## Minimum direct gaps across a set of crystals that contain titanium

We calculated the minimum direct gaps of 18 crystals that contain titanium with PBE+U, running the calculations in SIESTA 5.4.2. The table gathers the results. Before these calculations, the crystal structures had been relaxed with a different method, PBEsol. The mean atomic mass in the table is not a result of the calculations. It follows directly from the chemical formula.

\begin{tabular}{lrr}
\hline
crystal & mean atomic mass (u) & minimum direct gap (eV) \\
\hline
Ti2N2O (Cmc2\_1) & 28 & 2.336 \\
TiGeO4 (P-42\_1m) & 31 & 1.914 \\
ZrTiO4 (Pc) & 34 & 3.259 \\
ZrTiO4 (P2\_1/c) & 34 & 2.496 \\
ZrTiO4 (P6\_3mc) & 34 & 4.255 \\
SrTiO3 (Amm2) & 37 & 2.712 \\
SrTiO3 (cubic perovskite) & 37 & 2.609 \\
Zr3TiO8 (C222) & 37 & 3.213 \\
HfTi3O8 (Cm) & 38 & 3.044 \\
Sr2ZrTiO6 (I4/m) & 41 & 3.015 \\
Sr2ZrTiO6 (Amm2) & 41 & 3.374 \\
Sr2ZrTiO6 (P4mm) & 41 & 2.782 \\
BaSrTi2O6 (Imm2) & 42 & 2.338 \\
HfTiO4 (P2\_1/c) & 48 & 2.540 \\
SrTi2PbO6 (Fm-3m) & 49 & 2.335 \\
Sr2HfTiO6 (Pmm2) & 50 & 3.049 \\
Ba3Ti2SnO9 (Pmm2) & 51 & 2.717 \\
BaTi2PbO6 (P4/mmm) & 54 & 2.356 \\
\hline
\end{tabular}

For minimum direct gap and mean atomic mass, this table shows no clear relation. Splitting the table helps here. Crystals that contain zirconium, 7 in all, average 3.199 eV in minimum direct gap, and the rest average 2.541 eV.